**Maximum shift of a host atom, maximum atomic spin moment, defect formation energy and gap between filled and empty levels, computed for point defects in crystals that contain silicon**

This table covers 10 point defects in crystals that contain silicon. Their maximum shift of a host atom, maximum atomic spin moment, defect formation energy and gap between filled and empty levels were calculated with PBE using the unnamed plane-wave code.

```
crystal    crystal structure                                      defect  max. shift of a host atom (Å)  max. spin moment of an atom (μB)  defect formation energy (eV)  gap between filled and empty levels (eV)
SiC                 wurtzite                Si vacancy, cell of 47 atoms                          0.181                              0.24                          7.26                                     0.000
Si3Ge3N8                  Pm  Si vacancy (site 1 of 3), cell of 27 atoms                          0.866                              0.32                         10.12                                     0.000
ZrHfSi2O8              I-4m2  Si vacancy (site 1 of 2), cell of 35 atoms                          0.106                              0.77                         14.77                                     0.000
Mg2SiGeO6                 R3         Mg-on-Si antisite, cell of 40 atoms                          0.263                              0.17                          5.55                                     0.000
Mg2SiO4               spinel                Si vacancy, cell of 55 atoms                          0.341                              0.62                         15.75                                     0.000
LuScSi2O7                 C2                Si vacancy, cell of 32 atoms                          0.746                              0.82                         14.96                                     0.126
LiCrSi2O6               C2/c                Si vacancy, cell of 39 atoms                          1.791                              2.16                          8.71                                     0.129
SiO2                  P3_221                Si vacancy, cell of 26 atoms                          0.461                              0.75                          7.56                                     0.256
Si9Ge3N16                 P1  N vacancy (site 3 of 16), cell of 27 atoms                          0.166                              0.09                          5.34                                     0.273
Si5GeN8                  I-4            N interstitial, cell of 29 atoms                          0.643                              0.19                          4.45                                     0.567
```

Between the N vacancy in Si9Ge3N16, at 0.09 μB, and the Si vacancy in LiCrSi2O6, at 2.16 μB, lie all other maximum atomic spin moments of the table. The defect formation energy and the maximum atomic spin moment mostly rise together in this table. The Si vacancy in Mg2SiO4 runs against this tendency: its defect formation energy of 15.75 eV is higher than that of the Si vacancy in LiCrSi2O6 (8.71 eV), yet its maximum atomic spin moment, 0.62 μB, is smaller than the 2.16 μB of the Si vacancy in LiCrSi2O6.

For these energies, the defects are taken as neutral and atoms are exchanged with the pure elements.